The table below holds the maximum gap near the Fermi level, distance to the site's neighbours and maximum atomic spin moment for 6 tellurium-doped crystals. All values are computed with PBEsol in VASP.

\begin{tabular}{lrrrrr}
\hline
crystal & crystal structure & defect & max. gap near the Fermi level (eV) & mean distance to neighbours (Å) & max. spin moment of an atom (μB) \\
\hline
MnSe & rock salt & Te-doped, cell of 28 atoms & 0.28 & 2.804 & 4.1 \\
KCrAs2S7 & C2 & Te-doped, cell of 33 atoms & 0.38 & 2.644 & 2.7 \\
NaCl & Immm & Te-doped, +0.75\% biaxial strain in the (110) plane, cell of 32 atoms & 3.04 & 3.010 & 0.4 \\
NaI & rock salt & Te-doped, cell of 32 atoms & 2.94 & 3.197 & 0.4 \\
Mg4AsBr3Cl2 & P-62m & Te-doped, cell of 30 atoms & 1.37 & 2.812 & 0.3 \\
CsClO3 & R3m & Te-doped, cell of 35 atoms & 4.13 & 1.855 & 0.2 \\
\hline
\end{tabular}

I see a tendency for crystals with a larger maximum atomic spin moment to have a smaller maximum gap near the Fermi level, with some exceptions. Te-doped NaCl has a larger maximum atomic spin moment than Te-doped Mg4AsBr3Cl2 (0.4 μB against 0.3 μB), yet its maximum gap near the Fermi level is larger (3.04 eV against 1.37 eV). Of the crystals in the table, 3 contain chlorine. Their mean maximum atomic spin moment is 0.3 μB, while the others average 2.4 μB. The maximum atomic spin moment is largest for Te-doped MnSe, at 4.1 μB, and smallest for Te-doped CsClO3, at 0.2 μB.